## Results for crystals of space group P4/mmm: density of states near the Fermi level and elastic constant C13

The following table gives the density of states near the Fermi level and elastic constant C13 of 14 crystals of space group P4/mmm, as calculated in Quantum ESPRESSO 7.5 with PBEsol.

| crystal | DOS within 0.2 eV of the Fermi level (states/eV per atom) | C13 (GPa) |
|---|---|---|
| InAgO | 0.2 | 56 |
| HfNbN2 | 0.4 | 125 |
| ZnPt | 0.2 | 176 |
| VRh | 1.1 | 191 |
| ZnNiAu2 | 0.3 | 154 |
| FeNi | 0.6 | 165 |
| Cd3BN3 | 0.1 | 74 |
| CaCuO2 | 0.2 | 34 |
| CaYAsS | 0.0 | 23 |
| TiAl2Co | 0.7 | 115 |
| TaNbNi2 | 1.0 | 177 |
| YScP2 | 0.1 | 30 |
| TiRu6Mo | 1.2 | 233 |
| VPt | 0.7 | 167 |

In most cases, a higher elastic constant C13 goes together with a higher density of states near the Fermi level. One exception: ZnPt has a higher elastic constant C13 than TiAl2Co (176 GPa against 115 GPa), while the density of states near the Fermi level of ZnPt is lower (0.2 states/eV per atom against 0.7 states/eV per atom). The elastic constant C13 ranges from 23 GPa for CaYAsS to 233 GPa for TiRu6Mo. ZnPt and TaNbNi2 have nearly the same elastic constant C13 (176 GPa and 177 GPa), yet their values of density of states near the Fermi level differ clearly: 0.2 states/eV per atom and 1.0 states/eV per atom.